### Crystals of two elements: densities

Densities, calculated with MACE-MPA-0 in MACE 0.3.16, for 12 crystals of two elements. Values are below. Not computed: mean atomic mass. It is fixed by the formula.

| crystal | structure | mean atomic mass (u) | density (g/cm³) |
|---|---|---|---|
| CoPd | P3m1 | 83 | 10.24 |
| TiW2 | Cmmm | 139 | 14.31 |
| Cu2As | P4/nmm | 67 | 7.73 |
| HfSi2 | I4/mmm | 78 | 8.08 |
| WP | WC type | 107 | 12.40 |
| IrMo | R-3m | 144 | 15.94 |
| AgMo5 | P2/m | 98 | 10.14 |
| LaIn2 | Imma | 123 | 7.13 |
| CrSb2 | Pnn2 | 99 | 7.16 |
| Ru3W | Cu3Au type | 122 | 13.87 |
| AlCu | P2_1/m | 45 | 5.45 |
| TiCu | R-3m | 56 | 6.38 |

Trend: higher mean atomic mass, higher density. It holds for most rows, not all. LaIn2 and CoPd go against this. Mean atomic mass: 123 u for LaIn2, 83 u for CoPd. Density: 7.13 g/cm³ for LaIn2, 10.24 g/cm³ for CoPd. So LaIn2 has the higher mean atomic mass but the lower density.

Volume per atom: 28.6 Å³ for LaIn2, 13.4 Å³ for CoPd. Density is mean atomic mass over volume per atom. So LaIn2 is less dense than CoPd, although its atoms are heavier. Close in mean atomic mass, not in density. LaIn2: 123 u and 7.13 g/cm³. Ru3W: 122 u and 13.87 g/cm³.